Exercise: electron affinity, ionisation energy and minimum direct gap for a set of films that contain indium

The electron affinity, ionisation energy and minimum direct gap of 7 films that contain indium appear in the table that follows. They come from calculations with HISS, carried out in the unnamed plane-wave code. The crystal structures had been relaxed beforehand with HSE06.

```
crystal          crystal structure    film  electron affinity (eV)  ionisation energy (eV)  minimum direct gap (eV)
In2GeTe(110)                 I-42d   4.5 Å                   3.539                     5.5                     2.01
ZnInAsSe(11-20)                R3m  12.5 Å                   3.860                     5.9                     2.05
InHgPSe(11-20)                 R3m  12.6 Å                   4.355                     6.0                     1.67
In4AsP3(11-20)                P3m1   6.3 Å                   4.004                     6.0                     2.10
Ga2In2Te5S(010)                 Cm   8.3 Å                   3.847                     6.2                     2.35
InAg2BS4(100)                  I-4   8.3 Å                   3.629                     6.2                     3.00
In2O3(11-20)                  R-3c   5.5 Å                   4.999                     8.0                     3.02
```

No crystal in the table exceeds the ionisation energy of In2O3(11-20), which is 8.0 eV, and none falls below that of In2GeTe(110), which is 5.5 eV. Crystals with a higher ionisation energy tend, on the whole, to have a larger minimum direct gap as well. This does not hold for every pair. Although the ionisation energy of InHgPSe(11-20) (6.0 eV) is higher than that of ZnInAsSe(11-20) (5.9 eV), the minimum direct gap of InHgPSe(11-20) is smaller: 1.67 eV against 2.05 eV.